Table of gap between filled and empty levels, outward shift of the neighbours and maximum shift of a host atom for oxygen vacancies in crystals that contain oxygen

The table lists gap between filled and empty levels, outward shift of the neighbours and maximum shift of a host atom for 7 oxygen vacancies in crystals that contain oxygen, calculated with r2SCAN in VASP.

\begin{tabular}{lrrrrr}
\hline
crystal & crystal structure & defect & gap between filled and empty levels (eV) & mean outward shift of neighbours (Å) & max. shift of a host atom (Å) \\
\hline
SnO2 & P3\_221 & O vacancy, cell of 26 atoms & 2.5 & -0.3 & 0.36 \\
MgZnO2 & P3m1 & O vacancy (site 6 of 6), cell of 35 atoms & 1.8 & -0.1 & 0.19 \\
Ga2CdO4 & spinel & O vacancy, cell of 27 atoms & 1.1 & -0.1 & 0.56 \\
Rb3CuO2 & P2\_1/c & O vacancy (6-fold site), cell of 23 atoms & 1.2 & -0.1 & 0.20 \\
HfO2 & I4\_1/amd & O vacancy, cell of 29 atoms & 1.8 & 0.0 & 0.04 \\
Sr2GaSbO6 & P4/mbm & O vacancy (next to 1 Ga and 1 Sb), cell of 39 atoms & 2.2 & 0.0 & 0.17 \\
La2O3 & P-3m1 & O vacancy (6-fold site), cell of 29 atoms & 0.7 & 0.1 & 0.07 \\
\hline
\end{tabular}

The largest maximum shift of a host atom belongs to the O vacancy in Ga2CdO4, at 0.56 Å. The smallest maximum shift of a host atom belongs to the O vacancy in HfO2, at 0.04 Å. As the outward shift of the neighbours rises, the maximum shift of a host atom mostly falls. The O vacancy in Ga2CdO4 is an exception: its outward shift of the neighbours is larger than that of the O vacancy in SnO2 (-0.1 Å against -0.3 Å), yet its maximum shift of a host atom is larger (0.56 Å against 0.36 Å).